For 10 crystals of space group P1, we calculated the density and mean nearest-neighbour distance with MACE-MPA-0, using MACE 0.3.16, and collect the results here.

```
crystal         density (g/cm³)  mean nearest-neighbour distance (Å)
GaAuGeTe3Se                6.22                               2.5708
Bi6Sb2AsPCl2O8             7.35                               2.3308
GeO2                       2.87                               1.7630
Ta3NbO10                   7.57                               1.9000
GaAuGeTeSe3                6.07                               2.4850
ZrHf2SnO8                  7.99                               2.0610
Ag4SiGeS6                  4.48                               2.2925
V2WMoO8                    6.54                               1.9972
Al3GaIn6B2Sb12             5.21                               2.5884
Al2Ga2SiGeO10              3.92                               1.7644
```

In this set, the mean nearest-neighbour distance is largest for Al3GaIn6B2Sb12 (2.5884 Å) and smallest for GeO2 (1.7630 Å). Within this set, mean nearest-neighbour distance and density appear unrelated.